### Defect formation energy, maximum gap near the Fermi level and maximum atomic spin moment of fluorine interstitials

This table gives 6 fluorine interstitials with their defect formation energy, maximum gap near the Fermi level and maximum atomic spin moment, calculated in GPAW 26.7.0 with PBEsol.

```
crystal     crystal structure                            defect  defect formation energy (eV)  max. gap near the Fermi level (eV)  max. spin moment of an atom (μB)
SrF2                 fluorite  F interstitial, cell of 25 atoms                           0.7                                 6.8                              0.33
AlF3                ReO3 type  F interstitial, cell of 33 atoms                           1.7                                 7.1                              0.58
Rb4MoS4                 P-43m  F interstitial, cell of 37 atoms                          -4.4                                 1.8                              1.13
ScNb2InO8                  P2  F interstitial, cell of 25 atoms                           0.6                                 1.8                              0.34
KAlF4                  P4/mbm  F interstitial, cell of 25 atoms                           1.1                                 5.6                              0.45
Rb4TiPtF12              P-3m1  F interstitial, cell of 37 atoms                           0.9                                 2.6                              0.20
```

Crystals with a higher defect formation energy mostly have a larger maximum gap near the Fermi level, with some exceptions. Compare the F interstitial in KAlF4 and the F interstitial in SrF2. The F interstitial in KAlF4 has a higher defect formation energy (1.1 eV vs 0.7 eV), but its maximum gap near the Fermi level is smaller: 5.6 eV vs 6.8 eV. Each defect is neutral, and its energy is for atoms exchanged with the pure elements.